Overview of maximum shift of a host atom, outward shift of the neighbours and defect formation energy in point defects in crystals that contain tellurium

For 12 point defects in crystals that contain tellurium, the maximum shift of a host atom, outward shift of the neighbours and defect formation energy were calculated with SevenNet-l3i5 using SevenNet 0.13.0, and the results are given below.

| crystal | crystal structure | defect | max. shift of a host atom (Å) | mean outward shift of neighbours (Å) | defect formation energy (eV) |
|---|---|---|---|---|---|
| MnBi2Te4 | – | Mn vacancy, sheet, cell of 27 atoms | 0.353 | 0.02 | 0.11 |
| GeSb2Te4 | R-3m | Sb-on-Te antisite (next to 3 Ge and 3 Te), cell of 28 atoms | 0.409 | −0.06 | 0.38 |
| Sc2Sb2Te3Se3 | – | Te-on-Sb antisite (6-fold site), sheet, cell of 20 atoms | 0.307 | 0.09 | 0.40 |
| Al2In2Te3Se3 | – | Te-on-Se antisite (next to 1 Al and 2 In), sheet, cell of 20 atoms | 0.076 | 0.07 | 0.64 |
| Bi2Te2Se | – | Bi-on-Te antisite, sheet, cell of 35 atoms | 0.093 | −0.06 | 0.80 |
| Bi2Sb2Te5Se | – | Te-on-Bi antisite (next to 1 Se and 5 Te), sheet, cell of 20 atoms | 0.171 | −0.08 | 0.85 |
| BiSbTe2Se | – | Te vacancy (site 4 of 4), sheet, cell of 19 atoms | 0.195 | −0.03 | 0.89 |
| Sc2Te2Se | – | Te-on-Se antisite, sheet, cell of 35 atoms | 0.106 | 0.11 | 0.97 |
| Sn3Te2Se | P-3m1 | Te vacancy, cell of 23 atoms | 0.206 | −0.01 | 1.64 |
| MgCd2Te2S | I-4m2 | Te-on-Cd antisite, cell of 30 atoms | 0.291 | 0.04 | 1.84 |
| Mg2Zn4Te3Se3 | P3m1 | Se vacancy (site 2 of 3), cell of 35 atoms | 1.111 | 0.06 | 2.96 |
| Mg3Cd3Te2S4 | Pm | Mg vacancy (site 1 of 3), cell of 23 atoms | 0.478 | −0.07 | 3.58 |

The outward shift of the neighbours ranges from −0.08 Å for the Te-on-Bi antisite in Bi2Sb2Te5Se to 0.11 Å for the Te-on-Se antisite in Sc2Te2Se. The outward shift of the neighbours does not follow the maximum shift of a host atom in any clear way here. A mean outward shift of the neighbours of −0.04 Å holds for the 4 crystals that contain bismuth, and a mean of 0.03 Å for all others. The energies listed are for neutral defects, where atoms are exchanged with the pure elements.